Crystals that contain lithium: Debye temperature, linear thermal expansion coefficient at 300 K and heat capacity at 300 K

Below are 11 crystals that contain lithium. Their Debye temperature, linear thermal expansion coefficient at 300 K and heat capacity at 300 K come from calculations with PBEsol in Quantum ESPRESSO 7.5. The mean atomic mass is not a calculated result. It follows from the formula.

| crystal | mean atomic mass (u) | elastic Debye temperature (K) | linear thermal expansion at 300 K (×10⁻⁶/K) | isobaric heat capacity at 300 K (J/(K·mol of atoms)) |
|---|---|---|---|---|
| NaLi3S2 (Pn-3m) | 17.99 | 439.89 | 25.6 | 23 |
| LiGaO2 (R-3m) | 27.17 | 641.24 | 14.5 | 20 |
| LiNbO3 (R3c) | 29.57 | 565.84 | 12.1 | 19 |
| Li4Al4SiGe3 (P-43m) | 31.81 | 522.26 | 12.8 | 22 |
| LiMgAs (half-Heusler) | 35.39 | 428.43 | 15.5 | 23 |
| NaLi3Te2 (Pn-3m) | 49.84 | 229.87 | 26.0 | 24 |
| LiInSi (half-Heusler) | 49.95 | 392.69 | 14.3 | 23 |
| LiPd (WC type) | 56.68 | 331.38 | 14.5 | 23 |
| BaLiAs (P-6m2) | 73.06 | 255.57 | 17.5 | 23 |
| LiHgP (half-Heusler) | 79.50 | 277.69 | 18.0 | 24 |
| LiIn2Rh (Heusler) | 84.87 | 292.65 | 15.0 | 24 |

The heat capacity at 300 K and the linear thermal expansion coefficient at 300 K tend to rise together. A crystal with a higher heat capacity at 300 K usually has a larger linear thermal expansion coefficient at 300 K too. Compare LiIn2Rh with NaLi3S2. The heat capacity at 300 K is higher for LiIn2Rh (24 J/(K·mol of atoms)) than for NaLi3S2 (23 J/(K·mol of atoms)). But the linear thermal expansion coefficient at 300 K of LiIn2Rh (15.0 ×10⁻⁶/K) is smaller than that of NaLi3S2 (25.6 ×10⁻⁶/K). In the table, the linear thermal expansion coefficient at 300 K ranges from 12.1 ×10⁻⁶/K for LiNbO3 to 26.0 ×10⁻⁶/K for NaLi3Te2. So NaLi3Te2 has the largest linear thermal expansion coefficient at 300 K and LiNbO3 the smallest linear thermal expansion coefficient at 300 K.